We ran r2SCAN calculations in the unnamed plane-wave code for 15 crystals that contain sulfur. The table shows the resulting maximum atomic spin moment, mean nearest-neighbour distance and density.

```
crystal              max. spin moment of an atom (μB)  mean nearest-neighbour distance (Å)  density (g/cm³)
PaS2 (fluorite)                                   0.9                                 2.82            7.076
HfVS4 (P2_1/m)                                    1.2                                 2.46            5.394
La2NiS4 (I4/mmm)                                  1.1                                 2.52            5.113
CrCuS2 (P-3m1)                                    2.8                                 2.45            4.940
VCuS2 (P-3m1)                                     1.8                                 2.47            4.871
TiZnCu2Se2S2 (Ama2)                               0.4                                 2.32            4.720
Fe2TeSO8F2 (C2)                                   4.0                                 1.73            4.073
NbVS4 (P2_1/c)                                    1.6                                 2.40            4.029
ZnCr2S4 (spinel)                                  2.8                                 2.35            3.950
MgMnCu4Si2S8 (Pm)                                 4.3                                 2.21            3.622
MnSO4 (Cmcm)                                      4.2                                 1.58            3.464
FeSO4F (C2/c)                                     4.0                                 1.61            3.417
NaCrS2 (R-3m)                                     2.8                                 2.53            3.233
NaVS2 (P-3m1)                                     1.8                                 2.56            3.140
K2MnS2 (Ibam)                                     4.2                                 2.73            2.400
```

MgMnCu4Si2S8 has the largest maximum atomic spin moment here (4.3 μB). TiZnCu2Se2S2 has the smallest (0.4 μB). The density and the maximum atomic spin moment tend to move in opposite directions.

An example against the trend: Fe2TeSO8F2 has a density of 4.073 g/cm³, NaVS2 one of 3.140 g/cm³. The maximum atomic spin moment of Fe2TeSO8F2 is 4.0 μB, which is larger than 1.8 μB for NaVS2. The mean maximum atomic spin moment is 4.2 μB for the 3 crystals that contain manganese. It is 2.1 μB for all other entries.